# Computed volume per atom and band gap of selected crystals that contain selenium

The following values of the volume per atom and band gap refer to 7 crystals that contain selenium and were obtained from PBE calculations performed with the unnamed code.

```
crystal               volume per atom (Å³)  band gap (eV)
Zr2HfGeSe8 (Pmm2)                     29.6            0.0
Cd3Hg3TeSe2S3 (P31m)                  29.2            0.0
Sn2SeS (Fd-3m)                        26.3            0.0
AlGaAg2Se4 (I-42m)                    25.5            0.2
HfSe2 (P2_1/c)                        23.7            0.6
ScGaGeSe4 (I-4m2)                     23.2            0.0
Se7S (I4/mmm)                         22.0            0.0
```

No consistent relation between the band gap and the volume per atom can be seen in these data. Of all entries, the volume per atom is largest for Zr2HfGeSe8 and smallest for Se7S, the values being 29.6 Å³ and 22.0 Å³ respectively.

As a rule, PBE yields slightly larger volumes than measured, and the densities come out slightly too low as a result.